Results for crystals of three elements: mean nearest-neighbour distance and density

This table collects the mean nearest-neighbour distance and density of 14 crystals of three elements. The values come from PET-OMAD-S calculations carried out in UPET 0.3.1. The mean atomic mass follows directly from each formula and is not a calculated quantity.

```json
[
  {"crystal": "MgPdF6", "structure": "R-3", "mean nearest-neighbour distance (Å)": 1.93, "mean atomic mass (u)": 30.6, "density (g/cm³)": 4.14},
  {"crystal": "La2MoO6", "structure": "I-42m", "mean nearest-neighbour distance (Å)": 2.06, "mean atomic mass (u)": 52.2, "density (g/cm³)": 5.14},
  {"crystal": "MgSnO3", "structure": "cubic perovskite", "mean nearest-neighbour distance (Å)": 2.16, "mean atomic mass (u)": 38.2, "density (g/cm³)": 5.01},
  {"crystal": "Al4PN3", "structure": "Pm-3m", "mean nearest-neighbour distance (Å)": 2.19, "mean atomic mass (u)": 22.6, "density (g/cm³)": 3.60},
  {"crystal": "Sc2TeO2", "structure": "I4/mmm", "mean nearest-neighbour distance (Å)": 2.31, "mean atomic mass (u)": 49.9, "density (g/cm³)": 5.32},
  {"crystal": "YVSe4", "structure": "I4_1/amd", "mean nearest-neighbour distance (Å)": 2.36, "mean atomic mass (u)": 76.0, "density (g/cm³)": 4.69},
  {"crystal": "Ta3MoSe6", "structure": "R3", "mean nearest-neighbour distance (Å)": 2.55, "mean atomic mass (u)": 111.3, "density (g/cm³)": 9.48},
  {"crystal": "Ca2BrN", "structure": "R-3m", "mean nearest-neighbour distance (Å)": 2.59, "mean atomic mass (u)": 43.5, "density (g/cm³)": 3.65},
  {"crystal": "Hg2TeSe", "structure": "P-4m2", "mean nearest-neighbour distance (Å)": 2.71, "mean atomic mass (u)": 151.9, "density (g/cm³)": 7.96},
  {"crystal": "Al3GaBi4", "structure": "P-43m", "mean nearest-neighbour distance (Å)": 2.75, "mean atomic mass (u)": 123.3, "density (g/cm³)": 6.40},
  {"crystal": "Zn2Cd3Pt3", "structure": "Pmm2", "mean nearest-neighbour distance (Å)": 2.78, "mean atomic mass (u)": 131.7, "density (g/cm³)": 13.61},
  {"crystal": "PbBrCl", "structure": "Cmmm", "mean nearest-neighbour distance (Å)": 2.92, "mean atomic mass (u)": 107.5, "density (g/cm³)": 5.10},
  {"crystal": "KNaBr2", "structure": "P-3m1", "mean nearest-neighbour distance (Å)": 3.07, "mean atomic mass (u)": 55.5, "density (g/cm³)": 3.03},
  {"crystal": "GaAuBi2", "structure": "P4/mmm", "mean nearest-neighbour distance (Å)": 3.16, "mean atomic mass (u)": 171.2, "density (g/cm³)": 11.92}
]
```

The density ranges from 3.03 g/cm³ for KNaBr2 to 13.61 g/cm³ for Zn2Cd3Pt3. The density and the mean atomic mass broadly increase together across the table. The trend does not hold for MgSnO3 against KNaBr2. Although MgSnO3 has a higher density, 5.01 g/cm³ compared with 3.03 g/cm³, its mean atomic mass of 38.2 u is lower than the 55.5 u of KNaBr2. The lower density of KNaBr2 follows from the room its atoms occupy, 30.38 Å³ per atom against 12.66 Å³ for MgSnO3. This outweighs their greater mass, since density is mean atomic mass divided by volume per atom. Crystals that contain bromine, 3 in number, show a mean density of 3.93 g/cm³, while the others show 7.02 g/cm³.